**Mean nearest-neighbour distance, formation energy and density for a set of crystals that contain indium**

Calculated with PBE+D3(BJ) in VASP, the mean nearest-neighbour distance, formation energy and density of 12 crystals that contain indium are collected in the table below.

```
crystal      structure  mean nearest-neighbour distance (Å)  formation energy (eV/atom)  density (g/cm³)
InCu         CsCl type                                 2.80                      0.1597              8.7
In2AgAu2          P3m1                                 2.95                      0.0447             12.0
In2HSe2I          Pmm2                                 2.51                     -0.1137              6.3
InSb3Te6            Cm                                 3.00                     -0.1558              6.6
InP           wurtzite                                 2.55                     -0.1832              4.7
InSbTe3            R3m                                 2.98                     -0.1850              6.7
In3Sb3Te8Se         Cm                                 2.93                     -0.2062              6.6
InSb3Te3Se3        R3m                                 2.91                     -0.2187              6.4
In2Se2S           P3m1                                 2.66                     -0.5262              5.7
AlGa2InS4         P3m1                                 2.38                     -0.7175              3.8
InSbI6              R3                                 2.96                     -0.7412              5.3
ScInO3            P3m1                                 2.07                     -2.4118              5.3
```

Where density is higher, formation energy is usually higher too. One exception: InSbTe3 has the higher density (6.7 g/cm³ against 6.3 g/cm³ for In2HSe2I), yet its formation energy (-0.1850 eV/atom) is lower than that of In2HSe2I (-0.1137 eV/atom). The highest formation energy in the table belongs to InCu (0.1597 eV/atom), the lowest to ScInO3 (-2.4118 eV/atom).